The table lists the density of states near the Fermi level and mean nearest-neighbour distance of 10 crystals that contain titanium, as calculated with PBE in GPAW. The mean atomic mass given in the table is derived from the formula, not from the calculations.

| crystal | structure | DOS within 0.2 eV of the Fermi level (states/eV per atom) | mean nearest-neighbour distance (Å) | mean atomic mass (u) |
|---|---|---|---|---|
| TiCrN2 | P4/mmm | 0.3 | 2.091 | 31.97 |
| ZrTi2VC4 | Pmmm | 0.3 | 2.155 | 35.74 |
| HfTiC2 | P4/nmm | 0.2 | 2.179 | 62.59 |
| Hf2Ti2CN3 | Pmm2 | 0.4 | 2.186 | 63.34 |
| Ti6Sn2B | P-62m | 0.7 | 2.551 | 59.49 |
| Ti2VWSi4 | Pmm2 | 0.5 | 2.574 | 55.36 |
| TiRu | CsCl type | 0.3 | 2.668 | 74.47 |
| TiAlIr | P3m1 | 1.0 | 2.676 | 89.02 |
| TiAu | P4/nmm | 0.5 | 2.742 | 122.42 |
| Ti2SiTe6 | C2/m | 0.5 | 2.750 | 98.82 |

Where the mean atomic mass is higher, the mean nearest-neighbour distance is, as a rule, larger too. An exception is formed by HfTiC2 and Ti2VWSi4: the mean atomic mass of HfTiC2 (62.59 u) is higher than that of Ti2VWSi4 (55.36 u), yet its mean nearest-neighbour distance (2.179 Å) is smaller than that of Ti2VWSi4 (2.574 Å). The mean nearest-neighbour distance ranges from 2.091 Å for TiCrN2 to 2.750 Å for Ti2SiTe6.